For 11 films that contain niobium, we compute the surface energy and mean nearest-neighbour distance with SevenNet-0, using SevenNet, and collect the results in the table below.

```
crystal           crystal structure    film  surface energy (J/m²)  mean nearest-neighbour distance (Å)
NbGe2(001)                   I4/mmm   8.5 Å                   0.71                                2.799
NbMo2(0001)               CdI2 type  14.0 Å                   3.12                                2.646
Nb2Ni(100)                   I4/mcm   6.2 Å                   2.28                                2.526
Nb3N5(001)                     Cmcm   5.2 Å                   1.20                                1.940
NbSi2(11-20)                 P6_422   8.7 Å                   1.53                                2.560
Ta2NbC3(10-10)                P-3m1   5.4 Å                   3.17                                2.081
NbVS4(100)                     Cmmm   8.2 Å                   0.10                                2.318
ZrHfNbN3(11-20)                P3m1   7.9 Å                   1.95                                2.146
LiNbO3(11-20)                   R3c  10.3 Å                   0.90                                1.903
Li2TaNbO6(11-20)                R-3  10.3 Å                   0.88                                1.909
Ba2LaNbO6(010)                 C2/m  12.3 Å                   0.85                                2.191
```

Of all the crystals here, Ta2NbC3(10-10) shows the highest surface energy, at 3.17 J/m², while NbVS4(100) shows the lowest surface energy, at 0.10 J/m². We find no clear connection between the surface energy and the mean nearest-neighbour distance of these crystals. With a surface energy of 3.12 J/m² for NbMo2(0001) and 3.17 J/m² for Ta2NbC3(10-10), the two crystals are almost equal in this respect, yet the mean nearest-neighbour distance is 2.646 Å for NbMo2(0001) and 2.081 Å for Ta2NbC3(10-10).